Calculations with SevenNet-0+D3(BJ) in SevenNet gave the lattice parameter a, shear modulus and elastic constant C11 of 15 crystals of space group P3m1 that contain sulfur, which the table reports.

| crystal | a (Å) | shear modulus (GPa) | C11 (GPa) |
|---|---|---|---|
| ZrSeS | 3.6815 | 22.2 | 107.36 |
| ZrTiSe2S2 | 3.5757 | 20.0 | 114.63 |
| Zn4TeSeS2 | 3.9717 | 19.4 | 92.99 |
| Mg2ZnCdS4 | 3.9784 | 19.2 | 89.21 |
| HfSn3SeS7 | 3.6723 | 18.6 | 112.26 |
| MgZnCd2S4 | 4.0048 | 18.4 | 84.43 |
| Ga8Se7S | 3.7498 | 14.5 | 73.20 |
| GaIn3Se3S | 3.9274 | 14.2 | 71.54 |
| Ga8Se5S3 | 3.7014 | 13.7 | 73.44 |
| Al4Te2SeS | 3.8692 | 13.5 | 66.58 |
| Al4Se3S | 3.6626 | 12.8 | 69.10 |
| GaTlSeS | 3.8642 | 11.8 | 66.86 |
| Ga4Te2SeS | 3.8856 | 11.3 | 55.16 |
| Cd4TeSeS2 | 4.2945 | 11.0 | 64.01 |
| CdHgTeS | 4.4054 | 5.0 | 51.98 |

In most cases, a higher shear modulus goes with a higher elastic constant C11. Compared with HfSn3SeS7, Zn4TeSeS2 has a higher shear modulus (19.4 GPa against 18.6 GPa) but an elastic constant C11 that is lower (92.99 GPa against 112.26 GPa). This pair runs against the tendency.